Overview of density and estimated Vickers hardness in crystals of space group R3m

Here you will find 8 crystals of space group R3m together with their density and estimated Vickers hardness. Every value comes from a PET-OMat-S calculation run in UPET.

| crystal | density (g/cm³) | estimated Vickers hardness (GPa) |
|---|---|---|
| Ga4In3Sb7 | 5.330 | 3.23 |
| AlGa4Sb2As3 | 4.881 | 4.83 |
| Al2In3Sb2As3 | 4.830 | 3.74 |
| Al2In3As3P2 | 4.402 | 4.72 |
| InBP2 | 4.259 | 6.66 |
| GaIn2B2P5 | 4.173 | 6.03 |
| Al4GaAs5 | 3.886 | 6.03 |
| Al7Sb2As2P3 | 3.328 | 5.44 |

As a rule of thumb for this set, the higher the density, the lower the estimated Vickers hardness, with some exceptions. The trend does not hold for InBP2 and Al7Sb2As2P3. InBP2 has a higher density than Al7Sb2As2P3 (4.259 g/cm³ and 3.328 g/cm³). Its estimated Vickers hardness of 6.66 GPa is still higher than the 5.44 GPa of Al7Sb2As2P3. If you split the table, the 4 crystals that contain phosphorus come to a mean density of 4.040 g/cm³, compared with 4.732 g/cm³ for the rest.